The following table gives the Debye temperature and electron–phonon coupling constant of 19 crystals that contain aluminium. Every value in it was calculated with PBEsol in the unnamed code.

| crystal | structure | elastic Debye temperature (K) | electron–phonon coupling λ |
|---|---|---|---|
| NbAl2Ir | P4/mmm | 383 | 0.491 |
| TiAlWC | P-6m2 | 539 | 0.476 |
| Ta2Al3Rh | P6_3/mmc | 443 | 0.442 |
| ZrTaAlC | P-6m2 | 479 | 0.413 |
| TiAl2Ru3 | P4/mmm | 506 | 0.389 |
| Al5Ni | C2/m | 479 | 0.376 |
| Y6Al2O | Fm-3m | 344 | 0.343 |
| Al2CoCu | Heusler | 494 | 0.341 |
| Ti5Al4Cu | P4/mmm | 525 | 0.326 |
| Al2CuPt | P3m1 | 302 | 0.311 |
| TiAlCuW | F-43m | 296 | 0.308 |
| HfTa3Al2C2 | P3m1 | 453 | 0.286 |
| ScAl2 | cubic Laves | 618 | 0.267 |
| TiTaAlMo | P4mm | 388 | 0.261 |
| LuAl3 | Cu3Au type | 431 | 0.251 |
| AlAg7 | Fm-3m | 268 | 0.217 |
| ScAl3 | Cu3Au type | 623 | 0.193 |
| NbAl5 | R-3c | 613 | 0.177 |
| AlGaIr2 | P4/mmm | 301 | 0.168 |

I can make out no clear relation between Debye temperature and electron–phonon coupling constant in this table. If we sort the table by electron–phonon coupling constant, AlGaIr2 comes at one end with 0.168 and NbAl2Ir at the other with 0.491.